### Crystals of space group C2/m, minimum optical phonon frequency, mean nearest-neighbour distance, bulk modulus and Young's modulus

Computed with MACE-MPA-0 (MACE 0.3.16): minimum optical phonon frequency, mean nearest-neighbour distance, bulk modulus and Young's modulus for 17 crystals of space group C2/m.

| crystal | min. optical phonon at Γ (cm⁻¹) | mean nearest-neighbour distance (Å) | bulk modulus (GPa) | Young's modulus (GPa) |
|---|---|---|---|---|
| Ni5Pt | 112 | 2.534 | 217.5 | 239.06 |
| Li2ScSbS4 | 76 | 2.637 | 49.6 | 68.17 |
| Co3Bi2P2 | 64 | 2.340 | 59.3 | 75.54 |
| Zr3Ti2N5 | 91 | 2.190 | 247.6 | 322.16 |
| MnGa2FeF10 | 40 | 1.924 | 85.0 | 100.95 |
| Al6Co5Pd | 119 | 2.466 | 181.7 | 242.32 |
| Sr2NbRuO6 | 53 | 2.128 | 152.8 | 127.23 |
| Bi4PBrO4 | -57 | 2.412 | 40.3 | 51.67 |
| Ta6MnCoC8 | 79 | 1.872 | 344.1 | 337.59 |
| CuAu5Sn6 | 28 | 2.785 | 73.2 | 46.30 |
| Co2NiPdSi8 | 69 | 2.328 | 164.7 | 120.62 |
| Mg4ZnS5 | 63 | 2.585 | 72.5 | 112.93 |
| Cr2CoAuO4 | 61 | 2.001 | 138.9 | 118.27 |
| Si6C5 | 131 | 1.998 | 140.9 | 242.44 |
| NaAg4Br5 | 32 | 2.929 | 34.4 | 24.29 |
| Fe2Co5 | 126 | 2.461 | 157.4 | 144.11 |
| Fe7Co | 117 | 2.479 | 213.8 | 258.88 |

Ta6MnCoC8 has the highest bulk modulus (344.1 GPa), NaAg4Br5 the lowest (34.4 GPa). The bulk modulus and the Young's modulus tend to move together: higher bulk modulus, higher Young's modulus. One exception is Co2NiPdSi8. Its bulk modulus is higher than that of Si6C5 (164.7 GPa vs 140.9 GPa), but its Young's modulus is lower (120.62 GPa vs 242.44 GPa).

Where the table lists a negative frequency, read it as imaginary. The structure is then not stable in this form.